The table lists work function and surface energy for 7 films that contain lithium, calculated with PBEsol in Quantum ESPRESSO.

| crystal | crystal structure | film | work function (eV) | surface energy (J/m²) |
|---|---|---|---|---|
| CaLi2(100) | I4/mmm | 13.3 Å | 2.9 | 0.5 |
| Li5Mg(11-20) | P-6m2 | 9.2 Å | 3.0 | 0.6 |
| Li3Ag(110) | Fm-3m | 9.1 Å | 3.3 | 0.6 |
| Li2CuO2(010) | Immm | 3.7 Å | 2.7 | 0.7 |
| LiCdAg2(110) | Heusler | 4.6 Å | 3.8 | 0.8 |
| LiAg3(100) | I4/mmm | 4.0 Å | 4.1 | 1.0 |
| LiFeO2(11-20) | R-3m | 5.6 Å | 4.4 | 1.3 |

Where the surface energy is higher, the work function is mostly larger as well. Compared with Li5Mg(11-20), Li2CuO2(010) has the higher surface energy (0.7 J/m² against 0.6 J/m²), yet its work function of 2.7 eV is smaller than the 3.0 eV of Li5Mg(11-20). At 4.4 eV, the work function of LiFeO2(11-20) is the largest work function in the table. At 2.7 eV, that of Li2CuO2(010) is the smallest work function.